### Computed defect formation energy and gap between filled and empty levels of selected point defects in crystals that contain sulfur

The 10 point defects in crystals that contain sulfur in the following table were each treated with PBEsol in VASP, and the table shows the calculated defect formation energy and gap between filled and empty levels.

```
crystal  crystal structure                                                                     defect  defect formation energy (eV)  gap between filled and empty levels (eV)
GeSnTeS                R3m                                         S-on-Te antisite, cell of 28 atoms                         -0.21                                     0.230
InAgS2                Fdd2   In interstitial, −1% biaxial strain in the (110) plane, cell of 33 atoms                          2.23                                     0.000
Al2CdS4                I-4                                 Al vacancy (site 1 of 2), cell of 34 atoms                          5.65                                     0.000
La2SO2                C2/m     O vacancy, +1.2% biaxial strain in the (10-10) plane, cell of 29 atoms                          6.37                                     0.367
PtSnS4                Imma                                         S-on-Pt antisite, cell of 24 atoms                          2.62                                     0.708
ZnHgSeS                R3m                                               Zn vacancy, cell of 27 atoms                          2.39                                     0.000
ZnS               P4_2/mnm                                                S vacancy, cell of 31 atoms                          3.43                                     2.278
Zn2SeS                 R3m                        Zn vacancy (next to 1 S and 3 Se), cell of 27 atoms                          3.28                                     0.000
PtS               P4_2/mmc  S-on-Pt antisite, −1% biaxial strain in the (001) plane, cell of 32 atoms                          2.26                                     0.548
SnSeS                 Imma                                          Sn interstitial, cell of 25 atoms                         -0.06                                     0.000
```

The defect formation energy and the gap between filled and empty levels do not appear to be related in any clear way for these crystals.